Calculations were carried out with VASP at the AK13 level for 7 crystals that contain silver. The refractive index and effective electron mass obtained are listed below. All structures had been relaxed previously, using r2SCAN. The mean atomic mass was determined from the formula of each crystal, not from the calculations.

| crystal | structure | long-wavelength refractive index | electron mass (mₑ) | mean atomic mass (u) |
|---|---|---|---|---|
| CdCuAgSiS4 | I-4 | 2.366 | 0.34 | 55.02 |
| NaCdAgSiS4 | I-4 | 2.040 | 0.44 | 49.95 |
| LiCdAgSiS4 | I-4 | 2.099 | 0.44 | 47.94 |
| Al2AgAuO4 | P-6m2 | 2.437 | 0.59 | 52.85 |
| Ba2Ag2O3 | C2/m | 1.958 | 0.87 | 76.91 |
| Ba2CuAgO3 | Cm | 1.962 | 0.99 | 70.58 |
| LiAl2AgO4 | P-6m2 | 1.915 | 2.35 | 29.10 |

Of all entries, Al2AgAuO4 has the highest refractive index and LiAl2AgO4 the lowest, with 2.437 and 1.915 respectively. A tendency is observed for the refractive index to be lower where the effective electron mass is larger. A departure from this tendency is seen for Al2AgAuO4 and NaCdAgSiS4. Although the effective electron mass of Al2AgAuO4 (0.59 mₑ) is larger than that of NaCdAgSiS4 (0.44 mₑ), its refractive index is higher, at 2.437 against 2.040.